Results for crystals of space group P-3m1: mean nearest-neighbour distance, formation energy and band gap

We calculated the mean nearest-neighbour distance, formation energy and band gap of 13 crystals of space group P-3m1. The calculations used r2SCAN+D3(BJ) and were run in GPAW.

```json
[
  {"crystal": "As2TeC2", "mean nearest-neighbour distance (Å)": 2.080, "formation energy (eV/atom)": 0.8219, "band gap (eV)": 0.00},
  {"crystal": "TaMoS4", "mean nearest-neighbour distance (Å)": 2.434, "formation energy (eV/atom)": -1.1629, "band gap (eV)": 0.00},
  {"crystal": "TaSnS4", "mean nearest-neighbour distance (Å)": 2.530, "formation energy (eV/atom)": -0.7478, "band gap (eV)": 0.00},
  {"crystal": "ZrSn2S6", "mean nearest-neighbour distance (Å)": 2.565, "formation energy (eV/atom)": -1.0359, "band gap (eV)": 1.34},
  {"crystal": "TiTaSe4", "mean nearest-neighbour distance (Å)": 2.568, "formation energy (eV/atom)": -1.1126, "band gap (eV)": 0.00},
  {"crystal": "PtSnSe4", "mean nearest-neighbour distance (Å)": 2.609, "formation energy (eV/atom)": -0.4331, "band gap (eV)": 0.17},
  {"crystal": "VSn3Se8", "mean nearest-neighbour distance (Å)": 2.617, "formation energy (eV/atom)": -0.4877, "band gap (eV)": 0.00},
  {"crystal": "HfSnSe2S2", "mean nearest-neighbour distance (Å)": 2.620, "formation energy (eV/atom)": -1.0805, "band gap (eV)": 0.50},
  {"crystal": "TiSnSe4", "mean nearest-neighbour distance (Å)": 2.629, "formation energy (eV/atom)": -0.8437, "band gap (eV)": 0.18},
  {"crystal": "GeSn3Se8", "mean nearest-neighbour distance (Å)": 2.636, "formation energy (eV/atom)": -0.3659, "band gap (eV)": 0.55},
  {"crystal": "HfSn3Se8", "mean nearest-neighbour distance (Å)": 2.692, "formation energy (eV/atom)": -0.6804, "band gap (eV)": 0.46},
  {"crystal": "BaAg2S2", "mean nearest-neighbour distance (Å)": 2.753, "formation energy (eV/atom)": -1.0834, "band gap (eV)": 1.33},
  {"crystal": "K2BaS2", "mean nearest-neighbour distance (Å)": 3.093, "formation energy (eV/atom)": -1.7564, "band gap (eV)": 3.22}
]
```

ZrSn2S6 and TiTaSe4 are close in mean nearest-neighbour distance, at 2.565 Å and 2.568 Å. In band gap they are far apart, at 1.34 eV and 0.00 eV. In general, a larger mean nearest-neighbour distance goes with a larger band gap.

TiSnSe4 and ZrSn2S6 break the tendency. With 2.629 Å, TiSnSe4 has a larger mean nearest-neighbour distance than ZrSn2S6, which has 2.565 Å. Yet the band gap of TiSnSe4, 0.18 eV, is smaller than that of ZrSn2S6, 1.34 eV. The 6 crystals that contain sulfur have a mean band gap of 1.06 eV. The others have a mean of 0.19 eV.